### Calculated band gaps of crystals of space group Cm that contain oxygen

For 13 crystals of space group Cm that contain oxygen, the band gaps were calculated with LDA, using CP2K 2026.2. The values are collected below. These values rest on structures relaxed earlier with PBE. Unlike the other columns, the mean atomic mass comes from the formula, not from the calculations. With LDA, calculated band gaps tend to come out smaller than measured values.

| crystal | mean atomic mass (u) | band gap (eV) |
|---|---|---|
| VGaSb4O10 | 48 | 2.1 |
| ScGa3O6 | 35 | 2.4 |
| FeSnBi2O6 | 69 | 0.0 |
| AlGa3O6 | 33 | 2.3 |
| AlGaO3 | 29 | 2.7 |
| MgZn2O3 | 34 | 1.3 |
| GaIn3O6 | 51 | 0.8 |
| MgZnO2 | 30 | 1.7 |
| MnSnBi2O6 | 69 | 0.0 |
| Al3GaO6 | 25 | 3.5 |
| Cd4B3SbO10 | 42 | 1.6 |
| MgCd3O4 | 53 | 0.2 |
| Zn4B3SbO10 | 32 | 2.2 |

Sorting by mean atomic mass roughly sorts by band gap as well, but in the opposite direction. One case against the tendency: ScGa3O6 has a mean atomic mass of 35 u and MgZnO2 one of 30 u, but the band gap of ScGa3O6 (2.4 eV) is larger than that of MgZnO2 (1.7 eV). Taking only the 3 crystals that contain aluminium, the mean band gap comes to 2.8 eV, against 1.2 eV for the remaining ones.